## Calculated volume per atom and elastic constant C44 of crystals with the cubic perovskite structure

For 18 crystals with the cubic perovskite structure, the table gives the volume per atom and elastic constant C44 as calculated with PBEsol in Quantum ESPRESSO.

```
crystal,volume per atom (Å³),C44 (GPa)
AlGaO3,9.6,65.37
GaBiO3,11.4,101.12
BaFeO3,11.8,124.54
LiNbO3,12.1,65.30
BaMoO3,12.9,90.89
KCoF3,13.1,30.00
BaWO3,13.1,78.97
SnPbO3,13.5,79.56
HfPbO3,13.8,71.38
KPdF3,15.1,11.42
CsCdBr3,33.0,10.82
CsSnCl3,33.7,5.34
CsCaBr3,35.8,8.07
CsSnBr3,38.2,4.64
LiPbBr3,39.5,1.70
TlPbBr3,39.5,1.55
RbPbBr3,40.0,3.24
KPbBr3,40.3,2.81
```

A higher elastic constant C44 mostly goes with a smaller volume per atom. A counterexample is BaMoO3, whose elastic constant C44 of 90.89 GPa is higher than the 65.37 GPa of AlGaO3, while its volume per atom, 12.9 Å³, is larger than the 9.6 Å³ found for AlGaO3. A mean elastic constant C44 of 84.64 GPa holds for the 8 crystals that contain oxygen, and one of 7.96 GPa for the others.